The following values of the change in volume per atom and distance to the site's neighbours refer to 8 point defects in crystals that contain gallium and were obtained from PBEsol calculations performed with GPAW.

```
crystal      crystal structure                      defect  change in volume (%)  mean distance to neighbours (Å)
BaSrAlGa3                 P3m1  Na-doped, cell of 24 atoms                -1.018                           3.4287
Zn5Ga                    P-6m2                      20% Al                 3.299                           2.7883
Ga2SbAs                  P-4m2  Te-doped, cell of 32 atoms                 2.430                           2.7468
Ga5InSb4As2               P3m1  Se-doped, cell of 36 atoms                 0.969                           2.6522
AlGa5As6                  P3m1  In-doped, cell of 36 atoms                 1.122                           2.5986
Be4GaRe                  F-43m  Al-doped, cell of 24 atoms                -0.251                           2.5906
GaAlAs2                     Cm  Ge-doped, cell of 36 atoms                 0.691                           2.5033
GaB2As3                   P3m1  Si-doped, cell of 24 atoms                 3.955                           2.3710
```

No consistent relation between the distance to the site's neighbours and the change in volume per atom can be seen in these data. The distance to the site's neighbours ranges from 2.3710 Å for Si-doped GaB2As3 to 3.4287 Å for Na-doped BaSrAlGa3. Averaged over the 5 crystals that contain arsenic, the distance to the site's neighbours is 2.5744 Å. For the others it is 2.9359 Å.